The following table gives calculated values of densities of states near the Fermi level for 8 crystals that contain silver. The calculations were carried out in VASP at the r2SCAN level. The geometries entering the calculations had been obtained earlier by relaxation with PBE. No calculation was needed for the mean atomic mass, which is obtained directly from the chemical formula.

| crystal | structure | mean atomic mass (u) | DOS within 0.2 eV of the Fermi level (states/eV per atom) |
|---|---|---|---|
| AgInTe2 | P-42_1m | 119.5 | 0.20 |
| Li3Ag3Sn2 | Pmm2 | 72.7 | 0.25 |
| Ag3As | P6_3/mmc | 99.6 | 0.30 |
| ZnGaAgAs2 | P2/m | 78.6 | 0.32 |
| CuAg2Bi | Pmm2 | 122.1 | 0.35 |
| SrAg2As2 | I4/mmm | 90.6 | 0.36 |
| La2AgAu4Pb | R-3m | 172.6 | 0.37 |
| Ni3CuAg2Sn2 | Pmm2 | 86.6 | 0.51 |

The density of states near the Fermi level of Ni3CuAg2Sn2, 0.51 states/eV per atom, is the highest in the set, whereas that of AgInTe2, 0.20 states/eV per atom, is the lowest. Across this table, the density of states near the Fermi level and the mean atomic mass show no clear relation to each other.